Calculated shear modulus, formation energy and bulk modulus: crystals of space group Amm2

In SevenNet 0.13.0, we ran SevenNet-l3i5 calculations on 9 crystals of space group Amm2. The table holds the resulting shear modulus, formation energy and bulk modulus.

\begin{tabular}{lrrr}
\hline
crystal & shear modulus (GPa) & formation energy (eV/atom) & bulk modulus (GPa) \\
\hline
KScSn2O6 & 48.6 & -1.94 & 119.19 \\
HfTiNbVSi8 & 61.0 & -0.50 & 157.73 \\
Mn2Fe2Ni11Pd & 68.7 & -0.07 & 165.60 \\
ZrTa3Si8 & 59.2 & -0.48 & 168.28 \\
Ta2NbCo3SiGe2 & 68.2 & -0.48 & 205.34 \\
Cr3Fe3Ge2 & 40.2 & -0.07 & 184.67 \\
W2Si3Ge & 95.9 & -0.25 & 222.72 \\
KB3C5 & 33.7 & 0.07 & 86.19 \\
TaNbB2 & 143.1 & -0.80 & 259.05 \\
\hline
\end{tabular}

In most cases, the crystals whose shear modulus is higher are also those whose bulk modulus is higher. One exception is HfTiNbVSi8, whose shear modulus of 61.0 GPa is higher than the 40.2 GPa of Cr3Fe3Ge2, whilst its bulk modulus, 157.73 GPa, is lower than 184.67 GPa. With 143.1 GPa, the shear modulus of TaNbB2 is the highest in this table. The shear modulus of KB3C5, 33.7 GPa, is the lowest. The 3 crystals that contain niobium have a mean shear modulus of 90.8 GPa, the others one of 57.7 GPa.